This entry covers 15 crystals of space group R3m. Their minimum direct gap and effective electron mass come from PBEsol calculations run in Quantum ESPRESSO 7.5.

<table>
<tr><th>crystal</th><th>minimum direct gap (eV)</th><th>electron mass (mₑ)</th></tr>
<tr><td>Ga4In3P7</td><td>0.7</td><td>0.09</td></tr>
<tr><td>Si3Ge2</td><td>0.8</td><td>0.28</td></tr>
<tr><td>CsLiTa2O6</td><td>2.7</td><td>0.70</td></tr>
<tr><td>MgZn2In2O6</td><td>0.9</td><td>0.19</td></tr>
<tr><td>Sc3PO7</td><td>4.9</td><td>5.83</td></tr>
<tr><td>CuCSN</td><td>2.4</td><td>1.31</td></tr>
<tr><td>AlBAs2</td><td>0.6</td><td>0.32</td></tr>
<tr><td>Na2Li2TeO</td><td>1.0</td><td>0.27</td></tr>
<tr><td>HfC</td><td>0.6</td><td>0.44</td></tr>
<tr><td>Mg3ScGaO6</td><td>2.7</td><td>0.47</td></tr>
<tr><td>MgZn3Se4</td><td>1.4</td><td>0.11</td></tr>
<tr><td>Al5Sb3As2</td><td>0.4</td><td>0.09</td></tr>
<tr><td>MgAlGa3CdSe8</td><td>0.7</td><td>0.08</td></tr>
<tr><td>Be4CdSe2S3</td><td>2.0</td><td>0.42</td></tr>
<tr><td>Ga3AlAs4</td><td>0.6</td><td>0.04</td></tr>
</table>

Looking at the effective electron mass, Ga3AlAs4 is at the low end of the table with 0.04 mₑ and Sc3PO7 at the high end with 5.83 mₑ. Crystals with a larger minimum direct gap mostly have a larger effective electron mass as well. MgZn3Se4 does not fit this tendency. Its minimum direct gap is larger than that of HfC (1.4 eV against 0.6 eV), yet its effective electron mass is smaller (0.11 mₑ against 0.44 mₑ).